For 9 crystals of space group P2/m we have calculated the formation energy and mean nearest-neighbour distance with r2SCAN, and the runs were done in VASP 6.6.1. The results are tabulated below. The mean atomic mass given in the table is simply taken from the formula of each crystal.

| crystal | formation energy (eV/atom) | mean atomic mass (u) | mean nearest-neighbour distance (Å) |
|---|---|---|---|
| BaSrPb4 | −0.59 | 176 | 3.1968 |
| CuAu3Sb4 | 0.01 | 143 | 2.7546 |
| InAgAu2Sn4 | −0.01 | 136 | 2.8328 |
| Cd6Te5Se | −0.43 | 116 | 2.8969 |
| CrNiPdPt | −0.05 | 103 | 2.6524 |
| HfTa2C3 | −0.90 | 96 | 2.2475 |
| Cu5Pt | −0.08 | 85 | 2.5187 |
| Al6Cu2Rh | −0.29 | 44 | 2.5011 |
| BaTiF6 | −3.48 | 37 | 2.0851 |

Mean nearest-neighbour distance runs from 2.0851 Å for BaTiF6 up to 3.1968 Å for BaSrPb4. By and large, the mean atomic mass rises with the mean nearest-neighbour distance. Crystals whose mean nearest-neighbour distance is larger tend to have a mean atomic mass that is higher. Compare Cd6Te5Se and CuAu3Sb4. Although Cd6Te5Se has the larger mean nearest-neighbour distance (2.8969 Å, with 2.7546 Å for CuAu3Sb4), its mean atomic mass is lower, at 116 u against 143 u.